## Calculated elastic constant C33, minimum optical phonon frequency and elastic constant C12 of crystals that contain lithium

Here we give the elastic constant C33, minimum optical phonon frequency and elastic constant C12 of 16 crystals that contain lithium. The values come from PET-OMat-S calculations in UPET 0.3.1.

```
crystal,structure,C33 (GPa),min. optical phonon at Γ (cm⁻¹),C12 (GPa)
LiSbTe2,R3m,17.08,43,35
LiInTe2,P3m1,43.76,34,35
Li3Mg5,P3m1,49.38,47,23
K2LiFeH6,P4/mmm,49.39,114,9
KLiSnN2,P-4m2,78.39,87,32
LiAlSn2P4,I-4,84.34,87,41
Li2MnCoAs2,P-4m2,95.32,118,44
SrCaLi2H6,P4/mmm,110.87,89,12
Li2NbVSe6,P4/m,120.54,-151,43
LiRuP,P-62m,123.05,160,105
Li2GeN2,I4/mmm,139.72,186,9
Li12ReMoN8,P-4m2,149.08,144,47
LiAl2AuPd4,R-3m,158.97,81,120
Li2Zn4NiPt,R-3m,191.61,73,68
Li2ScTaRh4,R-3m,220.83,84,109
Li2Pt,P6/mmm,227.84,-72,35
```

The minimum optical phonon frequency is highest for Li2GeN2 (186 cm⁻¹) and lowest for Li2NbVSe6 (-151 cm⁻¹). For these crystals, the elastic constant C33 and the minimum optical phonon frequency do not seem to be related. Of the crystals here, 3 contain nitrogen. For them the mean minimum optical phonon frequency is 139 cm⁻¹, against 54 cm⁻¹ for the others. A negative value in this table marks an imaginary phonon frequency. An imaginary frequency means that the structure is not stable in this form.